The entries in the table are the minimum direct gaps of 10 crystals that contain tellurium, computed with G0W0@HSE06 in VASP. The atomic positions and cell shapes had already been relaxed with r2SCAN+rVV10 before the present calculations. The column with the mean atomic mass is taken from the formula of each crystal rather than computed.

```
crystal     structure  minimum direct gap (eV)  mean atomic mass (u)
MoTe2        P6_3/mmc                      1.5                   117
Sn2TeSe        Pmn2_1                      1.2                   111
Mo2TeSe2S        P3m1                      1.2                    85
Pb3Te2Se        P-3m1                      1.1                   159
ScGe2BiTe5       P3m1                      1.0                   115
Pb2TeSe        Pmn2_1                      1.0                   155
Ge3Te2Se         P3m1                      0.8                    92
Bi2Te2S          R-3m                      0.8                   141
ScGe2SbTe5       P3m1                      0.7                   106
Ge4Te3Se           Pm                      0.5                    94
```

Knowing the mean atomic mass of a crystal in this table tells us little about its minimum direct gap. Taking the 4 crystals that contain germanium as one group and the rest as another, the mean minimum direct gap comes to 0.8 eV and 1.1 eV. With 117 u and 115 u, MoTe2 and ScGe2BiTe5 are close in mean atomic mass, yet their minimum direct gap is 1.5 eV and 1.0 eV respectively. Of the crystals listed, MoTe2 has the largest minimum direct gap, 1.5 eV, and Ge4Te3Se the smallest, 0.5 eV.